## Table of maximum atomic orbital moment and maximum atomic spin moment: crystals that contain sulfur

The table lists maximum atomic orbital moment and maximum atomic spin moment for 11 crystals that contain sulfur, calculated with PBEsol+SOC in VASP. All crystal structures had first been relaxed with PBEsol. The mean atomic mass is derived from the formula alone.

```
crystal,max. orbital moment of an atom (μB),mean atomic mass (u),max. spin moment of an atom (μB)
SrMnSO6 (P312),0.02,30,2.64
Al2NiS4 (C2/m),0.09,34,0.99
MgVS2 (C2/m),0.03,35,2.30
Ti3VS6 (R-3),0.03,39,1.49
Ti3MnS6 (R-3),0.02,39,2.81
MnS (wurtzite),0.00,43,4.28
MnCu2SnS4 (I-4),0.00,54,4.03
Fe4Se3S3 (R32),0.03,56,0.64
Zr2HfVS8 (C222),0.04,56,1.02
Mn4Se3S (P-43m),0.01,61,4.24
MnHgSeS (P3m1),0.01,92,4.25
```

By and large, the crystals with the larger maximum atomic spin moment are those with the smaller maximum atomic orbital moment. Zr2HfVS8 and Fe4Se3S3 break the pattern. The maximum atomic spin moment of Zr2HfVS8 is larger (1.02 μB against 0.64 μB), but its maximum atomic orbital moment is larger (0.04 μB against 0.03 μB).

The tendency also fails for MnHgSeS and MnCu2SnS4. Although the maximum atomic spin moment of MnHgSeS is larger (4.25 μB against 4.03 μB), its maximum atomic orbital moment is larger (0.01 μB against 0.00 μB). Averaged over the 6 crystals that contain manganese, the maximum atomic spin moment is 3.71 μB. Over the remaining crystals it is 1.29 μB. The maximum atomic spin moment is largest for MnS, at 4.28 μB, and smallest for Fe4Se3S3, at 0.64 μB.